### Calculated elastic constant C44, longitudinal speed of sound, electronic permittivity and bulk modulus of crystals of space group P-3m1

Table 1 lists the elastic constant C44, longitudinal speed of sound, electronic permittivity and bulk modulus of 6 crystals of space group P-3m1, calculated at the LDA level with VASP.

| crystal | C44 (GPa) | longitudinal speed of sound (km/s) | electronic relative permittivity | bulk modulus (GPa) |
|---|---|---|---|---|
| MgBe2As2 | 31.83 | 6.03 | 10.658 | 85 |
| MgBe2P2 | 43.57 | 8.47 | 9.691 | 97 |
| Ca2ZnO3 | 66.21 | 7.03 | 4.290 | 150 |
| Mg2ZnO3 | 90.35 | 8.19 | 3.623 | 186 |
| Ca2MgO3 | 97.27 | 8.48 | 3.751 | 140 |
| MgBe2N2 | 173.91 | 11.94 | 4.548 | 205 |

MgBe2N2 shows the highest elastic constant C44 in the set, 173.91 GPa, and MgBe2As2 the lowest, 31.83 GPa. A higher bulk modulus is, for most entries, accompanied by a higher elastic constant C44. For Ca2ZnO3 and Ca2MgO3, the trend does not hold: the bulk modulus is 150 GPa for Ca2ZnO3 and 140 GPa for Ca2MgO3, whereas the elastic constant C44 is 66.21 GPa and 97.27 GPa, respectively, so the elastic constant C44 of Ca2ZnO3 is lower. Moving down the group in the series MgBe2N2 173.91 GPa, MgBe2P2 43.57 GPa, MgBe2As2 31.83 GPa, the elastic constant C44 falls at every step.